A table of crystals that contain tin with their mean nearest-neighbour distance and density

We calculated the mean nearest-neighbour distance and density of 10 crystals that contain tin with PBEsol in the unnamed plane-wave code, and the table collects the results. Only the mean atomic mass is taken from the formula. The other values are calculated.

```
crystal,structure,mean nearest-neighbour distance (Å),density (g/cm³),mean atomic mass (u)
SnSiO4,Pc,1.73,3.5,35
Si3Sn,P-4m2,2.43,3.6,51
VGe2Sn,Pmm2,2.56,5.8,79
GeSnTe2,P3m1,2.95,6.5,112
GeSn4C3,P-4m2,2.26,6.5,73
GeSn3O8,Immm,1.97,6.7,46
InNiSn,Amm2,2.70,8.5,97
Y4Pt4GeSn3,P-43m,2.81,9.4,130
NiAu2Pd3Sn2,Pmm2,2.78,13.1,126
TlIr2Sn2,P-3m1,2.70,13.8,165
```

Of all entries, GeSnTe2 has the largest mean nearest-neighbour distance (2.95 Å) and SnSiO4 has the smallest (1.73 Å). The mean nearest-neighbour distance and the mean atomic mass tend to rise together: a larger mean nearest-neighbour distance usually means a higher mean atomic mass. For GeSnTe2 and TlIr2Sn2, the mean nearest-neighbour distance is 2.95 Å and 2.70 Å, and the mean atomic mass is 112 u and 165 u. Here the crystal with the larger mean nearest-neighbour distance has the lower mean atomic mass, against the tendency.